The Fermi velocity and shear modulus shown here for 10 crystals of space group Cmmm were not measured but calculated, with r2SCAN as implemented in VASP.

```
crystal  mean Fermi velocity (×10⁵ m/s)  shear modulus (GPa)
WMo                                8.07                141.8
NbSi                               7.92                 85.1
NbMo                               7.80                 71.0
AlW                                7.41                 90.0
NbW                                7.21                 72.3
TaMo                               6.78                 79.3
TaW                                6.48                 72.8
HfW                                5.15                 63.5
AgPd3                              3.46                 51.3
AuPd3                              2.76                 37.7
```

The shear modulus and the Fermi velocity tended to rise together: where the shear modulus was higher, the Fermi velocity was usually higher as well. This did not hold for TaMo and NbMo. The shear modulus of TaMo, 79.3 GPa, exceeded that of NbMo, 71.0 GPa, but the Fermi velocity of TaMo was lower, at 6.78 ×10⁵ m/s against 7.80 ×10⁵ m/s. A mean shear modulus of 97.4 GPa was found for the 3 crystals that contain molybdenum, and one of 67.5 GPa for the rest.